## Crystals that contain indium: volume per atom, minimum optical phonon frequency and bulk modulus

Below are the volume per atom, minimum optical phonon frequency and bulk modulus of 13 crystals that contain indium, all calculated in VASP at the PBEsol level.

\begin{tabular}{lrrrr}
\hline
crystal & structure & volume per atom (Å³) & min. optical phonon at Γ (cm⁻¹) & bulk modulus (GPa) \\
\hline
Sc2Ga3InN6 & P-3m1 & 10.53 & 71 & 212.21 \\
AlGa2InO6 & P-3m1 & 10.69 & 97 & 197.43 \\
Y2AlInN4 & P-4m2 & 14.65 & 99 & 126.23 \\
AlIn2AsN2 & Imm2 & 17.15 & 100 & 109.13 \\
ScInPt2 & Heusler & 17.23 & 66 & 161.73 \\
ZrInAu2 & Heusler & 18.94 & 86 & 143.35 \\
AlGaIn2S6 & R3 & 19.56 & 68 & 85.18 \\
AlInSbN & Pmm2 & 20.43 & 79 & 77.31 \\
InAuPdSn & P3m1 & 20.80 & 84 & 105.54 \\
In2BAsP2 & P3m1 & 21.45 & 40 & 72.20 \\
In2AuSn2 & Fmm2 & 23.93 & 30 & 56.27 \\
In6As5N & P31m & 25.56 & 41 & 63.61 \\
In4SbAsP2 & P-4m2 & 28.27 & 38 & 56.29 \\
\hline
\end{tabular}

In most pairs of crystals, the one with the higher bulk modulus has the smaller volume per atom. ScInPt2 goes against this: its bulk modulus is higher than that of Y2AlInN4 (161.73 GPa against 126.23 GPa), yet its volume per atom is larger (17.23 Å³ against 14.65 Å³). The 3 crystals that contain gallium have a mean bulk modulus of 164.94 GPa, the others one of 97.17 GPa. At the extremes of bulk modulus stand Sc2Ga3InN6 with 212.21 GPa and In2AuSn2 with 56.27 GPa.